The table below holds 9 crystals that contain phosphorus. Its columns give the Debye temperature, Young's modulus, mean nearest-neighbour distance and bulk modulus. The values come from calculations with PBEsol in Quantum ESPRESSO.

| crystal | structure | elastic Debye temperature (K) | Young's modulus (GPa) | mean nearest-neighbour distance (Å) | bulk modulus (GPa) |
|---|---|---|---|---|---|
| Ba2AuP | Heusler | 201 | 62.99 | 3.3605 | 43.80 |
| Al2SbP | P3m1 | 358 | 88.11 | 2.4488 | 65.68 |
| GaIn3P4 | Amm2 | 319 | 91.55 | 2.4512 | 69.74 |
| Al3As2P | I-4m2 | 421 | 105.95 | 2.4188 | 77.02 |
| La2AsP | P4/mmm | 302 | 110.31 | 3.0232 | 74.47 |
| La2PS | P4/mmm | 331 | 120.92 | 2.9426 | 84.76 |
| PdP2 | C2/c | 433 | 160.08 | 2.2509 | 124.17 |
| YRu2P2 | I4/mmm | 502 | 272.64 | 2.4775 | 182.20 |
| B4P3N | P-43m | 1167 | 421.28 | 1.7811 | 195.82 |

The largest mean nearest-neighbour distance in the table is that of Ba2AuP. The smallest is that of B4P3N. Look at the Debye temperature and the mean nearest-neighbour distance side by side. Where the Debye temperature is higher, the mean nearest-neighbour distance is mostly smaller. YRu2P2 and Al2SbP do not fit the tendency. YRu2P2 has a higher Debye temperature (502 K, against 358 K for Al2SbP). Its mean nearest-neighbour distance is larger all the same (2.4775 Å, against 2.4488 Å).